### Poisson's ratio and Young's modulus, crystals that contain sulfur

Calculated Poisson's ratio and Young's modulus for 13 crystals that contain sulfur. Method LDA, program VASP.

\begin{tabular}{lrrr}
\hline
crystal & structure & Poisson's ratio & Young's modulus (GPa) \\
\hline
Li3PSe2S2 & Fmm2 & 0.361 & 29 \\
Se3S & Im-3m & 0.430 & 38 \\
SiGeSe2S2 & C2 & 0.244 & 40 \\
Cd4Te2SeS & Pmm2 & 0.367 & 43 \\
Cd6TeSe3S2 & P3m1 & 0.377 & 43 \\
In4SeS5 & C2 & 0.366 & 66 \\
Zn3Cd2Se2S3 & R3m & 0.344 & 67 \\
Sn4SeS7 & R3m & 0.237 & 69 \\
Si4Se7S & P3m1 & 0.224 & 70 \\
SnS & rock salt & 0.285 & 88 \\
GeS & R3m & 0.211 & 102 \\
Y4Se3S & Pm-3m & 0.321 & 105 \\
FeRuS4 & P2/m & 0.220 & 311 \\
\hline
\end{tabular}

- Where the Poisson's ratio is higher, the Young's modulus is mostly lower.
- Exception: Cd6TeSe3S2 has the higher Poisson's ratio (0.377 vs 0.361 for Li3PSe2S2), but its Young's modulus is higher (43 GPa vs 29 GPa).
- Pair Si4Se7S/FeRuS4. Poisson's ratio: 0.224/0.220, nearly equal. Young's modulus: 70 GPa/311 GPa, clearly apart.